**Shear modulus, lattice parameter b and lattice parameter a of crystals of space group P-1 that contain oxygen**

Each row of the table is one of 17 crystals of space group P-1 that contain oxygen, and the columns give the shear modulus, lattice parameter b and lattice parameter a. These values were obtained by calculation with SevenNet-0 in SevenNet 0.13.0.

| crystal | shear modulus (GPa) | b (Å) | a (Å) |
|---|---|---|---|
| HfSi2GeO8 | 130.87 | 5.256 | 4.467 |
| Si2GeSnO8 | 130.23 | 5.256 | 4.471 |
| HfSiGePbO8 | 90.03 | 5.568 | 4.653 |
| VBi2SbO8 | 53.11 | 5.589 | 4.884 |
| Y4TiNi3O12 | 54.50 | 5.671 | 5.271 |
| Y4Ti3NiO12 | 58.14 | 5.679 | 5.337 |
| SrGe2O5 | 43.62 | 5.703 | 5.656 |
| HfTiTaNbO8 | 65.22 | 5.724 | 4.838 |
| Sr5P3O12 | 25.57 | 5.724 | 5.616 |
| BaGe2O5 | 43.44 | 5.765 | 5.851 |
| Sr4HfNb3O12 | 57.94 | 5.775 | 5.773 |
| Sr4Hf3NbO12 | 66.83 | 5.817 | 5.796 |
| KLi4TaO5 | 40.43 | 5.977 | 5.854 |
| Ta4S5O5 | 14.56 | 6.059 | 5.639 |
| LaLuTa2O8 | 55.07 | 6.648 | 6.640 |
| Nb4AgBiO12 | 17.11 | 7.651 | 6.038 |
| MgAs2H4O8 | 12.98 | 8.378 | 5.561 |

The highest shear modulus belongs to HfSi2GeO8 (130.87 GPa), the lowest to MgAs2H4O8 (12.98 GPa). As a rough rule, crystals with a larger lattice parameter b tend to have a lower shear modulus. Sr4Hf3NbO12 and VBi2SbO8 run against this tendency. Sr4Hf3NbO12 has the larger lattice parameter b of the two (5.817 Å and 5.589 Å), while its shear modulus is higher (66.83 GPa and 53.11 GPa). A second case worth looking at involves LaLuTa2O8 and Sr5P3O12. Here LaLuTa2O8 has the larger lattice parameter b, with 6.648 Å against 5.724 Å for Sr5P3O12. Its shear modulus, however, is higher, at 55.07 GPa compared with 25.57 GPa for Sr5P3O12.